Calculated ionisation energy, electron affinity and band gap of films with (100) faces

For 15 films with (100) faces, the ionisation energy, electron affinity and band gap were calculated with PBEsol using SIESTA. The results are given in the table. Prior to these calculations, the crystal structures were relaxed with PBE.

```
crystal,crystal structure,film,ionisation energy (eV),electron affinity (eV),band gap (eV)
Si2C(100),Imm2,9.7 Å,5.268,4.8,0.470
Al6Sb2AsP3(100),C2,18.4 Å,5.059,4.4,0.685
ZrO2(100),Pca2_1,5.3 Å,7.185,3.5,3.655
ZnCd4Te5(100),Imm2,4.6 Å,5.431,3.2,2.246
TiSiO4(100),Cmmm,12.6 Å,7.563,6.3,1.278
Al5As2P3(100),–,"8 Å, As at the surface",5.459,4.2,1.279
ZrHfO4(100),Pmmn,5.4 Å,4.718,2.1,2.600
KLi2PS4(100),I-42m,6.5 Å,5.463,2.8,2.704
Sr2TiSnO6(100),I4/m,8.5 Å,5.879,3.5,2.344
GeSn(100),Pmm2,"6.6 Å, H-capped",4.548,3.6,0.923
Ge4Se5S3(100),C2,15.3 Å,5.673,4.3,1.355
SrSnO3(100),Pnma,5.8 Å,4.883,3.2,1.701
GaInAs2(100),C2,14.8 Å,4.872,4.3,0.596
SrCaTi2O6(100),I-42m,5.5 Å,5.345,2.2,3.159
AlGaO3(100),C2/m,11.8 Å,6.908,4.1,2.842
```

Crystals with a larger band gap tend to have a smaller electron affinity, although not without exception. Compared with SrSnO3(100), AlGaO3(100) has a larger band gap (2.842 eV against 1.701 eV) and nevertheless a larger electron affinity (4.1 eV against 3.2 eV). The band gap ranges from 0.470 eV for Si2C(100) to 3.655 eV for ZrO2(100).